The following table gives gap between filled and empty levels and distance to the site's neighbours for 8 zirconium-doped crystals, as calculated by the unnamed code at the r2SCAN+rVV10 level.

| crystal | crystal structure | defect | gap between filled and empty levels (eV) | mean distance to neighbours (Å) |
|---|---|---|---|---|
| SrHfO3 | I4/mcm | Zr-doped, cell of 40 atoms | 4.6 | 2.0839 |
| In2O3 | R-3c | Zr-doped, cell of 30 atoms | 0.0 | 2.1275 |
| Ta3N5 | Cmcm | Zr-doped, cell of 48 atoms | 0.0 | 2.1682 |
| YTaO4 | C2/c | Zr-doped, cell of 24 atoms | 0.1 | 2.2389 |
| Ca2VO3 | C2/m | Zr-doped, cell of 48 atoms | 0.2 | 2.2689 |
| PbTiO3 | P4mm | Zr-doped, cell of 40 atoms | 0.0 | 2.2692 |
| CaF2 | fluorite | Zr-doped, cell of 24 atoms | 0.9 | 2.3471 |
| TiS2 | I4_1/amd | Zr-doped, cell of 24 atoms | 0.0 | 2.5394 |

Across the listed crystals, gap between filled and empty levels and distance to the site's neighbours vary without a clear connection.